Listed here are 9 point defects in crystals that contain tungsten and their maximum shift of a host atom and outward shift of the neighbours, each value calculated by UPET with PET-MAD-S 1.6+D3(BJ).

```
crystal    crystal structure                                                                         defect  max. shift of a host atom (Å)  mean outward shift of neighbours (Å)
WMoTe2SeS                 Cm                               Mo-on-W antisite (site 2 of 2), cell of 24 atoms                           0.02                                  0.01
W2Se3S                Pmn2_1                               S-on-W antisite (next to 6 Se), cell of 24 atoms                           0.16                                  0.09
W3MoS8                 P-6m2                                S-on-W antisite (site 2 of 2), cell of 48 atoms                           0.08                                  0.05
W4Se5S3                   Pm                                      W vacancy (site 2 of 4), cell of 23 atoms                           0.38                                  0.02
WMo3Se4S4                 Cm                                     Se vacancy (site 2 of 4), cell of 23 atoms                           0.05                                  0.00
WMoS4                    R3m                                      S vacancy (site 3 of 4), cell of 23 atoms                           0.05                                  0.03
WMoSe2S2                P3m1                                     S vacancy (next to 3 Mo), cell of 23 atoms                           0.05                                  0.04
WMoSe4                 P-6m2  W-on-Mo antisite, +0.75% biaxial strain in the (0001) plane, cell of 24 atoms                           0.01                                 −0.01
WMoTeSe3                P3m1                                            Te-on-Mo antisite, cell of 24 atoms                           0.16                                  0.15
```

The outward shift of the neighbours of the Te-on-Mo antisite in WMoTeSe3, 0.15 Å, is the largest in the table. That of the W-on-Mo antisite in WMoSe4, −0.01 Å, is the smallest. Maximum shift of a host atom tends to be larger where outward shift of the neighbours is larger. Compare the S-on-W antisite in W3MoS8 and the W vacancy in W4Se5S3. The S-on-W antisite in W3MoS8 has a larger outward shift of the neighbours (0.05 Å vs 0.02 Å), but its maximum shift of a host atom is smaller: 0.08 Å vs 0.38 Å.